Here we summarize EAM calculations in LAMMPS of the longitudinal speed of sound, Debye temperature and mean nearest-neighbour distance for 12 crystals of space group P2/m that contain platinum.

\begin{tabular}{lrrr}
\hline
crystal & longitudinal speed of sound (km/s) & elastic Debye temperature (K) & mean nearest-neighbour distance (Å) \\
\hline
Au2PdPt & 3.6 & 191.63 & 2.79 \\
Ag2Au2Pt & 3.5 & 198.25 & 2.80 \\
AgAuPt2 & 3.8 & 214.31 & 2.78 \\
Cu2AgPt & 3.8 & 252.44 & 2.65 \\
FeNi2Pt3 & 4.1 & 262.02 & 2.59 \\
Ni2PdPt & 4.5 & 293.91 & 2.60 \\
CoNiPdPt & 4.6 & 303.80 & 2.61 \\
FeNi2Pt & 4.5 & 312.72 & 2.49 \\
CoPd2Pt & 4.9 & 315.56 & 2.68 \\
CoNi2Pt & 4.7 & 328.31 & 2.54 \\
Fe2Ni4CuPt & 4.7 & 350.02 & 2.51 \\
Co4Ni8PdPt & 5.1 & 377.75 & 2.50 \\
\hline
\end{tabular}

The longitudinal speed of sound spans from 3.5 km/s for Ag2Au2Pt to 5.1 km/s for Co4Ni8PdPt. Crystals with a higher Debye temperature mostly have a higher longitudinal speed of sound as well, though the trend is not strict. The trend does not hold for Fe2Ni4CuPt and CoPd2Pt. With 350.02 K against 315.56 K, Fe2Ni4CuPt has the higher Debye temperature, and still its longitudinal speed of sound, at 4.7 km/s, is lower than that of CoPd2Pt, at 4.9 km/s. The mean longitudinal speed of sound is 3.6 km/s for the 3 crystals that contain gold and 4.5 km/s for all others.